## The formation energy and density of crystals of two elements

Calculations with revTPSS in VASP 6.6.1 provide the formation energy and density of the 11 crystals of two elements gathered in the table below. The mean atomic mass in the table is not a result of the calculations but follows directly from the chemical formula.

```
crystal     structure  formation energy (eV/atom)  density (g/cm³)  mean atomic mass (u)
Ca2Ge    antifluorite                      -0.627              2.8                  50.9
SiC         rock salt                       0.261              4.1                  20.0
Mg2Sn        P6_3/mmc                      -0.174              4.1                  55.8
SiSn7           P-43m                       0.063              5.4                 107.4
CdSe         wurtzite                      -0.549              5.5                  95.7
Zr3Ga      Cu3Au type                      -0.388              7.1                  85.8
AgSn             P4mm                      -0.033              8.9                 113.3
TaMn2        P6_3/mmc                      -0.230             12.7                  96.9
ZrOs        CsCl type                      -0.541             13.6                 140.7
CoPt        CsCl type                       0.099             16.0                 127.0
LaIr5          P6/mmm                      -0.193             17.4                 183.3
```

Among these crystals the density is highest for LaIr5, at 17.4 g/cm³, and lowest for Ca2Ge, at 2.8 g/cm³. Comparing the density with the mean atomic mass, one finds that the two mostly rise together, a higher density going with a higher mean atomic mass in most of the table. A departure from this tendency is seen for Zr3Ga and SiSn7. Of the two, Zr3Ga has the higher density, 7.1 g/cm³ compared with 5.4 g/cm³, whereas its mean atomic mass, 85.8 u, is lower than the 107.4 u of SiSn7. Although the atoms of SiSn7 are heavier, SiSn7 is the less dense of the two, because those atoms take up more room: the volume per atom is 32.91 Å³ for SiSn7 against 20.02 Å³ for Zr3Ga. Since density is the mean atomic mass divided by the volume per atom, this larger volume accounts for the result entirely.